## Crystals that contain gallium: elastic constant C13, elastic constant C11 and shear modulus

Listed below are 16 crystals that contain gallium together with their elastic constant C13, elastic constant C11 and shear modulus, as calculated in SIESTA at the PBEsol level.

| crystal | C13 (GPa) | C11 (GPa) | shear modulus (GPa) |
|---|---|---|---|
| GaSb (wurtzite) | 22 | 95.23 | 30.12 |
| GaTlCu2S4 (I-42m) | 64 | 95.86 | 25.60 |
| Al2GaSb3 (I-4m2) | 40 | 98.68 | 30.05 |
| AlGa2Sb3 (I-4m2) | 38 | 99.61 | 30.78 |
| Ga2SbP (P3m1) | 27 | 111.53 | 35.73 |
| AlGa2As3 (I-4m2) | 52 | 134.53 | 41.60 |
| GaP (R-3m) | 30 | 146.06 | 50.09 |
| Al2GaP3 (I-4m2) | 61 | 155.76 | 47.44 |
| AlGa2P3 (I-4m2) | 61 | 159.24 | 49.77 |
| HfZn3Ga3 (R-3m) | 34 | 185.13 | 50.20 |
| YGaN2 (P-4m2) | 115 | 215.50 | 30.51 |
| GaBP2 (P-4m2) | 72 | 233.35 | 83.21 |
| Ga2CO (P-6m2) | 94 | 237.40 | 67.59 |
| YGaN2 (P4/mmm) | 101 | 322.31 | 105.96 |
| Sc2AlGaO6 (R3) | 107 | 346.83 | 86.60 |
| GaBN2 (R3m) | 110 | 390.46 | 136.09 |

There is a tendency, rather than a strict rule, for a higher shear modulus to accompany a higher elastic constant C11. Compare GaP with YGaN2 (P-4m2). The shear modulus is 50.09 GPa for GaP and 30.51 GPa for YGaN2 (P-4m2), so GaP has the higher shear modulus, but its elastic constant C11 is lower: 146.06 GPa against 215.50 GPa.